The table summarizes MACE-MPA-0 results from MACE 0.3.16 for the minimum optical phonon frequency, maximum zone-centre phonon frequency without LO shift, elastic constant C33 and elastic constant C11 of 7 crystals of three elements.

| crystal | structure | min. optical phonon at Γ (cm⁻¹) | max. phonon at Γ, no LO shift (cm⁻¹) | C33 (GPa) | C11 (GPa) |
|---|---|---|---|---|---|
| MgWO4 | I4_1/amd | -63 | 948.5 | 95.82 | 54 |
| LiAlS2 | P3m1 | 86 | 559.6 | 66.40 | 84 |
| Zn5Hg3S8 | P3m1 | 21 | 311.9 | 117.43 | 90 |
| Au2PtIr | P-6m2 | 19 | 131.2 | 249.97 | 329 |
| HfTaC | P3m1 | 104 | 473.8 | 311.74 | 359 |
| Co3Pt2Mo5 | P4/mmm | 54 | 219.0 | 479.48 | 450 |
| TiWC | P3m1 | 160 | 544.2 | 487.15 | 450 |

Broadly, crystals with a higher elastic constant C11 also tend to have a higher elastic constant C33. Still, there are departures from the trend, such as LiAlS2 and MgWO4. Here LiAlS2 has the higher elastic constant C11, at 84 GPa against 54 GPa, while its elastic constant C33 is lower, at 66.40 GPa against 95.82 GPa.

Where the table lists a negative phonon frequency, this marks an imaginary mode, which means the structure in this form is not stable.